This table gives calculated values of the lattice parameter a and density for 6 crystals of space group Fd-3m that contain boron. All calculations were carried out with PBE in VASP.

| crystal | a (Å) | density (g/cm³) |
|---|---|---|
| TlB | 6.82 | 9.0 |
| PdB3 | 7.30 | 4.8 |
| Nb2B5 | 8.78 | 4.7 |
| B5As2 | 8.57 | 4.3 |
| Zn2BF | 9.13 | 2.8 |
| B3N | 6.66 | 2.1 |

For this set of crystals, the lattice parameter a neither rises nor falls consistently with the density.